# Calculated mean nearest-neighbour distance, density and band gap of crystals that contain scandium

Using r2SCAN as implemented in VASP, the mean nearest-neighbour distance, density and band gap were computed for 8 crystals that contain scandium. The table summarizes these values. The mean atomic mass needs no calculation, since it is determined by the formula of each crystal.

| crystal | structure | mean nearest-neighbour distance (Å) | mean atomic mass (u) | density (g/cm³) | band gap (eV) |
|---|---|---|---|---|---|
| ScTaO4 | P-1 | 1.9822 | 48.3 | 7.306 | 3.962 |
| Y2ScAlN4 | P4mm | 2.1217 | 38.2 | 5.023 | 0.640 |
| KScZr2O6 | P4/mmm | 2.1859 | 36.2 | 4.453 | 2.028 |
| Sc3GaGe | Pm-3m | 2.7074 | 55.4 | 3.682 | 0.000 |
| ScBr3 | ReO3 type | 2.6404 | 71.2 | 3.210 | 2.285 |
| YSc4N5 | I4/m | 2.2298 | 33.9 | 4.634 | 0.427 |
| YSc5N6 | P2/m | 2.2576 | 33.1 | 4.582 | 0.358 |
| ScGa5N6 | R3 | 1.9607 | 39.8 | 5.548 | 2.592 |

- Of all the entries, ScGa5N6 shows the smallest mean nearest-neighbour distance and Sc3GaGe the largest, with values of 1.9607 Å and 2.7074 Å respectively.
- A higher density usually goes together with a smaller mean nearest-neighbour distance in this table.
- The comparison of ScTaO4 with ScGa5N6 runs against this pattern. Although ScTaO4 has a higher density (7.306 g/cm³ versus 5.548 g/cm³), its mean nearest-neighbour distance of 1.9822 Å is larger than that of ScGa5N6 (1.9607 Å).